For 10 crystals of space group Pmm2, the bulk modulus and minimum optical phonon frequency were calculated with PBEsol using VASP, and the table gives the results.

```
crystal,bulk modulus (GPa),min. optical phonon at Γ (cm⁻¹)
In3Au,59,11.0
Mg2Cd4Te5Se,41,29.0
Be3HgSe2S2,78,33.7
Al4SbPN2,110,50.6
MgZnTeSe,48,50.7
Al2InAuP4,82,52.8
Ga4SbAsP2,70,58.3
Re3Mo,362,88.9
GaBAsP,107,124.8
Ni2SiGe,170,146.6
```

Where the minimum optical phonon frequency is higher, the bulk modulus is usually higher too. The tendency fails for Ga4SbAsP2 and Al4SbPN2. Although Ga4SbAsP2 has the higher minimum optical phonon frequency, 58.3 cm⁻¹ against 50.6 cm⁻¹, its bulk modulus of 70 GPa is lower than the 110 GPa of Al4SbPN2. Split by whether they contain selenium, the crystals differ in mean minimum optical phonon frequency: 37.8 cm⁻¹ for those 3, 76.1 cm⁻¹ for the others. Ni2SiGe has the highest minimum optical phonon frequency, 146.6 cm⁻¹, while In3Au has the lowest, 11.0 cm⁻¹.